For 7 films that contain sulfur, the following table gives the ionisation energy, electron affinity and mean nearest-neighbour distance as calculated with PBEsol in GPAW.

| crystal | crystal structure | film | ionisation energy (eV) | electron affinity (eV) | mean nearest-neighbour distance (Å) |
|---|---|---|---|---|---|
| PdS2(010) | Pbca | 8.4 Å | 4.94 | 4.91 | 2.1521 |
| ZnCd2S3(100) | C2 | 6.0 Å | 5.95 | 4.03 | 2.3371 |
| RhSbS(001) | P2_13 | 9.0 Å | 4.87 | 4.76 | 2.3870 |
| InAgS2(110) | I-42d | 6.2 Å | 5.84 | 4.35 | 2.4263 |
| BaS2(001) | Cmcm | 6.0 Å | 3.90 | 2.74 | 2.4314 |
| MgCdSeS(11-20) | R3m | 8.3 Å | 6.10 | 3.98 | 2.4533 |
| Pb2TeS(11-20) | P3m1 | 8.6 Å | 4.49 | 3.91 | 2.8333 |

The electron affinity ranges from 2.74 eV for BaS2(001) up to 4.91 eV for PdS2(010). A larger electron affinity mostly goes with a smaller mean nearest-neighbour distance in this table, although the trend is not strict. Not all crystals follow this pattern. The electron affinity is larger for RhSbS(001) (4.76 eV) than for ZnCd2S3(100) (4.03 eV), whereas the mean nearest-neighbour distance of RhSbS(001) (2.3870 Å) is larger than that of ZnCd2S3(100) (2.3371 Å).